## A table of crystals that contain oxygen with their transverse speed of sound and density

We calculated the transverse speed of sound and density of 6 crystals that contain oxygen with MACE-MPA-0 in MACE, and the table collects the results. The formula alone fixes the mean atomic mass, so this column is not a calculated result.

| crystal | structure | transverse speed of sound (km/s) | density (g/cm³) | mean atomic mass (u) |
|---|---|---|---|---|
| Mg5HgO6 | Cmmm | 3.75 | 5.403 | 34.84 |
| BaCdSO | Cmcm | 1.85 | 5.506 | 74.45 |
| CsAsO2 | P6_3/mmc | 2.52 | 5.755 | 59.96 |
| ScHfTaO6 | P4_2nm | 3.61 | 7.459 | 55.60 |
| Ba2TaOsO6 | P4/mmm | 2.75 | 8.851 | 74.18 |
| HfRuPb2O6 | Fm-3m | 2.55 | 9.677 | 79.00 |

Among these crystals, BaCdSO has the lowest transverse speed of sound, 1.85 km/s, while that of Mg5HgO6 is highest, 3.75 km/s. Comparing any two crystals, the one with the higher transverse speed of sound usually has the lower mean atomic mass. The tendency does not hold for Ba2TaOsO6 and CsAsO2. Although Ba2TaOsO6 has the higher transverse speed of sound, 2.75 km/s compared with 2.52 km/s, its mean atomic mass of 74.18 u is higher than the 59.96 u of CsAsO2. CsAsO2 and HfRuPb2O6 show that a similar transverse speed of sound need not mean a similar mean atomic mass. The transverse speeds of sound are 2.52 km/s and 2.55 km/s, the mean atomic masses 59.96 u and 79.00 u.